## Calculated defect formation energy, maximum shift of a host atom and maximum atomic spin moment for calcium vacancies

Each row is one of 8 calcium vacancies. The columns hold the defect formation energy, maximum shift of a host atom and maximum atomic spin moment. We calculated them in the unnamed code with PBEsol.

```
crystal,crystal structure,defect,defect formation energy (eV),max. shift of a host atom (Å),max. spin moment of an atom (μB)
CaCl2O4,–,"Ca vacancy, sheet, cell of 27 atoms",8.1,0.5,0.074
CaCO3,R-3c,"Ca vacancy, cell of 39 atoms",9.9,0.2,0.089
Ba2CaWO6,I4/m,"Ca vacancy, cell of 39 atoms",9.4,0.2,0.107
SrCaF4,P4/mmm,"Ca vacancy, cell of 47 atoms",13.8,0.3,0.146
CaSeO4,I4_1/a,"Ca vacancy, cell of 23 atoms",11.1,0.2,0.196
CaSO4,Pmn2_1,"Ca vacancy, cell of 23 atoms",10.9,0.4,0.242
CaGa2O4,spinel,"Ca vacancy, cell of 27 atoms",8.9,0.1,0.437
CaFeSO,P6_3mc,"Ca vacancy, cell of 31 atoms",5.1,0.2,2.939
```

The Ca vacancy in SrCaF4 has the highest defect formation energy in the table, at 13.8 eV. The Ca vacancy in CaFeSO has the lowest defect formation energy, at 5.1 eV. The maximum shift of a host atom and the defect formation energy do not follow each other in any clear way in this set.

All defects here are neutral, and their energies refer to atoms exchanged with the pure elements.